**Calculated band gap and maximum atomic spin moment of crystals that contain manganese**

Calculations with optB88-vdW+U, performed in VASP, provide the band gap and maximum atomic spin moment of 6 crystals that contain manganese, which are shown in the table. Structural relaxation was done separately, with PBEsol, before the properties were calculated. The column for mean atomic mass comes from the chemical formula alone and not from the calculations.

```
crystal,band gap (eV),mean atomic mass (u),max. spin moment of an atom (μB)
MnCdC2O6 (R-3),2.83,28.7,4.63
MnNiC2O6 (R-3),3.05,23.4,4.62
MnCoC2O6 (R-3),0.00,23.4,4.59
MnTe (Cmc2_1),2.16,91.3,4.49
MnSe (Cmc2_1),2.69,67.0,4.48
Rb2MnF6 (Fm-3m),3.67,37.8,2.90
```

In this table, the maximum atomic spin moment and the band gap show no clear relation to each other.